This table contains 8 crystals that contain oxygen. Their effective electron mass and band gap were computed with revTPSS in VASP. Before the present calculations, all structures had been relaxed using PBEsol. The column of mean atomic mass is taken from the formulae and does not depend on the calculations.

```json
[
  {"crystal": "LaScSi2O7", "structure": "C2", "electron mass (mₑ)": 1.946, "band gap (eV)": 4.981, "mean atomic mass (u)": 32},
  {"crystal": "Sr2ZrHfO6", "structure": "I4/m", "electron mass (mₑ)": 0.655, "band gap (eV)": 4.008, "mean atomic mass (u)": 54},
  {"crystal": "Ca3PbO4", "structure": "C2/m", "electron mass (mₑ)": 1.457, "band gap (eV)": 2.539, "mean atomic mass (u)": 49},
  {"crystal": "HfPbO3", "structure": "cubic perovskite", "electron mass (mₑ)": 0.256, "band gap (eV)": 2.432, "mean atomic mass (u)": 87},
  {"crystal": "Sr2NbBiO6", "structure": "Pmm2", "electron mass (mₑ)": 1.763, "band gap (eV)": 1.359, "mean atomic mass (u)": 57},
  {"crystal": "TiSiO4", "structure": "Cmmm", "electron mass (mₑ)": 0.819, "band gap (eV)": 1.212, "mean atomic mass (u)": 23},
  {"crystal": "BaSnO3", "structure": "cubic perovskite", "electron mass (mₑ)": 0.156, "band gap (eV)": 1.004, "mean atomic mass (u)": 61},
  {"crystal": "Ca4Bi2O", "structure": "I4/mmm", "electron mass (mₑ)": 0.200, "band gap (eV)": 0.817, "mean atomic mass (u)": 85}
]
```

As a rule, crystals whose effective electron mass is larger also have a larger band gap. One departure is seen for Sr2NbBiO6, whose effective electron mass of 1.763 mₑ is larger than the 0.655 mₑ of Sr2ZrHfO6, while its band gap of 1.359 eV is smaller than the 4.008 eV of Sr2ZrHfO6. Values of effective electron mass extend from 0.156 mₑ, calculated for BaSnO3, up to 1.946 mₑ, calculated for LaScSi2O7.